Below you'll find minimum direct gap, electron affinity and ionisation energy for 10 films with (100) faces. These are calculated values. I used VASP 6.6.1 with r2SCAN. I didn't relax the structures with the method used here. They had been relaxed with PBEsol beforehand.

| crystal | crystal structure | film | minimum direct gap (eV) | electron affinity (eV) | ionisation energy (eV) |
|---|---|---|---|---|---|
| LaNbSi2O8(100) | I-4m2 | 10.3 Å | 2.808 | 4.46 | 7.242 |
| Pb4TeSe3(100) | C2/m | 21.4 Å | 0.849 | 4.46 | 5.274 |
| Al3As2P(100) | I-4m2 | 7.9 Å | 1.968 | 4.28 | 5.742 |
| CdPbSe2(100) | Pmn2_1 | 6.1 Å | 0.963 | 4.10 | 5.061 |
| ZrTiO4(100) | I-4m2 | 7.8 Å | 3.708 | 3.65 | 7.072 |
| ZrHfO4(100) | P2_1 | 10.1 Å | 3.918 | 3.53 | 7.390 |
| SiGeSn(100) | Ima2 | 8.2 Å, H-capped | 1.142 | 3.49 | 4.634 |
| Sc3Ga2N5(100) | C2/m | 18.0 Å | 1.205 | 3.28 | 4.432 |
| KLaTiO4(100) | P4/nmm | 7.6 Å | 3.380 | 1.45 | 4.789 |
| CsHF2(100) | I4/mcm | 12.2 Å | 7.245 | 0.72 | 7.964 |

If you sort by minimum direct gap, the ionisation energy mostly rises along with it. A larger minimum direct gap tends to mean a higher ionisation energy. Pb4TeSe3(100) and Sc3Ga2N5(100) are a counterexample. With 1.205 eV against 0.849 eV, Sc3Ga2N5(100) has the larger minimum direct gap. But its ionisation energy is lower: 4.432 eV, against 5.274 eV for Pb4TeSe3(100). The minimum direct gap ranges from 0.849 eV for Pb4TeSe3(100) to 7.245 eV for CsHF2(100).